### Table of mean nearest-neighbour distance and formation energy for crystals of 5 elements

For 15 crystals of 5 elements we give the mean nearest-neighbour distance and formation energy. All values were computed with rSCAN using VASP 6.6.1.

| crystal | mean nearest-neighbour distance (Å) | formation energy (eV/atom) |
|---|---|---|
| LiTaNbAgO6 (R3) | 1.985 | -2.47 |
| BaSr2CaSb2O (I4mm) | 2.828 | -1.79 |
| Ba2Ca2BiSbS (I4mm) | 3.029 | -1.57 |
| Mg2ZnCdSeS3 (Amm2) | 2.438 | -1.20 |
| ScAlGaInN4 (Pm) | 1.956 | -1.01 |
| Ti4PdPt3Si3Sn (R3m) | 2.540 | -0.90 |
| Ti4PdPt3Si2Sn2 (Cmm2) | 2.583 | -0.88 |
| Ti4PdPt3SiSn3 (R3m) | 2.600 | -0.86 |
| Ca2Pb2BiSbS (I4mm) | 2.860 | -0.76 |
| Zn2Hg2Te2SeS (P3m1) | 2.516 | -0.43 |
| NbW4MoSi8Ge4 (Amm2) | 2.623 | -0.20 |
| WMoSbAsP2 (Pm) | 2.420 | -0.16 |
| WMoSbAsP2 (Cm) | 2.421 | -0.14 |
| Mg2Ge2SeC2S (Fmm2) | 2.126 | -0.09 |
| Mg2Sc2GaInC4 (I-42m) | 2.226 | 0.37 |

Ba2Ca2BiSbS has the largest mean nearest-neighbour distance in the table (3.029 Å) and ScAlGaInN4 the smallest (1.956 Å). The formation energy and the mean nearest-neighbour distance appear unrelated for these crystals. Calculations of this kind do not show whether all of these crystals can be made, and some exist only on paper.